This page gives calculated mean nearest-neighbour distance and minimum direct gap for 15 films that contain oxygen. The calculations were done in VASP at the PBE level.

| crystal | crystal structure | film | mean nearest-neighbour distance (Å) | minimum direct gap (eV) |
|---|---|---|---|---|
| YZnAsO(100) | P4/nmm | 5.9 Å | 2.313 | 0.360 |
| Cd2SiO4(010) | Pbam | 14.6 Å | 1.940 | 0.513 |
| Cu2O(111) | Pn-3m | 5.0 Å | 1.849 | 0.777 |
| TiSiO4(100) | Cmmm | 15.7 Å | 1.807 | 0.910 |
| CdSnO3(001) | Pnma | 5.6 Å | 2.085 | 0.972 |
| Zn2SnO4(010) | Pbam | 9.7 Å | 1.960 | 1.329 |
| ZnSnO3(001) | C2/m | 23.0 Å | 1.998 | 1.571 |
| SnO2(100) | – | 7 Å, O at the surface | 2.050 | 1.629 |
| GaBiO3(001) | C2/m | 6.9 Å | 2.057 | 2.401 |
| LuNbO4(001) | P2_1 | 16.0 Å | 2.012 | 2.620 |
| TeO2(001) | P2_12_12_1 | 8.8 Å | 1.882 | 2.987 |
| ZrSiO4(100) | I-4m2 | 5.6 Å | 1.777 | 3.244 |
| HfO2(001) | – | 13 Å, O at the surface | 2.067 | 3.676 |
| MgZrO3(11-20) | R3c | 10.7 Å | 2.017 | 3.825 |
| MgSiO3(100) | C2/m | 18.9 Å | 1.717 | 4.553 |

Of all crystals in the table, MgSiO3(100) has the largest minimum direct gap (4.553 eV) and YZnAsO(100) the smallest minimum direct gap (0.360 eV). Sorting by minimum direct gap does not bring the mean nearest-neighbour distance into any recognisable order. The 3 crystals that contain zinc have a mean minimum direct gap of 1.087 eV, the others one of 2.342 eV.